### Crystals that contain bromine: minimum direct gap, formation energy and density

Below you'll find 9 crystals that contain bromine with their minimum direct gap, formation energy and density. These are calculated values. The method was r2SCAN, run in VASP.

| crystal | structure | minimum direct gap (eV) | formation energy (eV/atom) | density (g/cm³) |
|---|---|---|---|---|
| InBi2BrO4 | P4/mmm | 2.5 | -1.4998 | 8.29 |
| CdBr2 | fluorite | 1.8 | -0.8691 | 5.39 |
| Cu3AgBr4 | P-43m | 0.8 | -0.4446 | 5.26 |
| CsCu2Br3 | Cmcm | 1.9 | -1.0438 | 4.71 |
| K2SnI4BrCl | I4mm | 0.8 | -1.2620 | 3.86 |
| LiBr | rock salt | 6.0 | -1.8500 | 3.57 |
| Cs3SbBr6 | Fm-3m | 3.2 | -1.5956 | 3.56 |
| Ca4IBr7 | Cm | 4.5 | -2.3670 | 3.43 |
| K3SbBr6 | Fm-3m | 3.2 | -1.5013 | 2.97 |

For density, InBi2BrO4 is at the top with 8.29 g/cm³. K3SbBr6 is at the bottom with 2.97 g/cm³. Crystals with a higher density mostly have a higher formation energy as well. It is a tendency, not a strict rule. InBi2BrO4 and Cu3AgBr4 go against this. InBi2BrO4 has the higher density, 8.29 g/cm³ against 5.26 g/cm³. Yet its formation energy is lower, -1.4998 eV/atom against -0.4446 eV/atom.